# Crystals that contain yttrium: calculated mean nearest-neighbour distance and density

The table below lists the mean nearest-neighbour distance and density of 16 crystals that contain yttrium, all calculated with PET-OMat-S in UPET.

```
crystal     structure  mean nearest-neighbour distance (Å)  density (g/cm³)
Y2C3N6           C2/m                                 1.43              3.5
YAlB2N4          P3m1                                 1.72              4.1
YAlGaN3            Cc                                 1.97              4.8
LaYAl2O6          R32                                 2.00              5.8
La2YAl3O9        Cmmm                                 2.04              6.1
YSc3InN5         I4mm                                 2.25              5.4
La2LuYO6           Pm                                 2.27              7.1
Y2ScAlN4         R-3m                                 2.28              5.1
Y2Sc2InN5        C2/m                                 2.31              5.7
YPt3B           Pm-3m                                 2.35             13.9
YInN2              Cm                                 2.36              6.9
YIn2N3          P-3m1                                 2.39              7.3
YIr2Si2        P4/nmm                                 2.55             10.5
YZr2Al3Ni3       Imm2                                 2.60              5.9
LaYGa4Pt4        P4mm                                 2.66             11.1
YHf              C2/m                                 3.19              8.3
```

Of the crystals in the table, YHf has the largest mean nearest-neighbour distance, at 3.19 Å, and Y2C3N6 the smallest, at 1.43 Å. The mean nearest-neighbour distance and the density broadly go together: where the mean nearest-neighbour distance is larger, the density is usually higher as well. One exception is YZr2Al3Ni3: its mean nearest-neighbour distance of 2.60 Å is larger than that of YPt3B (2.35 Å), but its density, 5.9 g/cm³, is lower than the 13.9 g/cm³ of YPt3B. It is instructive to look at YIr2Si2 and YZr2Al3Ni3. Their mean nearest-neighbour distance hardly differs (2.55 Å, 2.60 Å), but the density of YIr2Si2 is 10.5 g/cm³ and that of YZr2Al3Ni3 is 5.9 g/cm³.